Results for sheets that contain tin: mean nearest-neighbour distance, energy above the bulk and layer spacing

The following 10 sheets that contain tin are shown with mean nearest-neighbour distance, energy above the bulk and layer spacing. The calculations used PET-OMat-S+D3(BJ) and were run in UPET 0.3.1.

```
crystal,form,mean nearest-neighbour distance (Å),energy above the bulk (J/m²),layer spacing (Å)
SnO,2 layers,2.146,0.4,5.672
TiSn2S6,2 layers,2.501,0.4,5.733
ZrSn3Se8,2 layers,2.708,0.4,6.023
Sn3Se2S4,2 layers,2.613,0.3,5.961
Sn2Se3S,2 layers,2.657,0.4,6.034
PtSn2Se4S2,2 layers,2.549,0.4,5.683
GeSnSe2S2,3 layers,2.527,0.4,5.928
Sn2SeS3,2 layers,2.604,0.3,5.948
TiSn3SeS7,2 layers,2.512,0.4,5.798
ZrSn3S8,2 layers,2.570,0.3,5.822
```

The layer spacing is largest for Sn2Se3S (6.034 Å) and smallest for SnO (5.672 Å). Crystals with a larger mean nearest-neighbour distance mostly have a larger layer spacing too. This does not hold for PtSn2Se4S2 and TiSn3SeS7. PtSn2Se4S2 has the larger mean nearest-neighbour distance of the two, 2.549 Å against 2.512 Å. Its layer spacing of 5.683 Å is smaller than the 5.798 Å of TiSn3SeS7. Crystals that contain selenium, 7 of them, have a mean layer spacing of 5.911 Å. The remaining ones have a mean of 5.742 Å.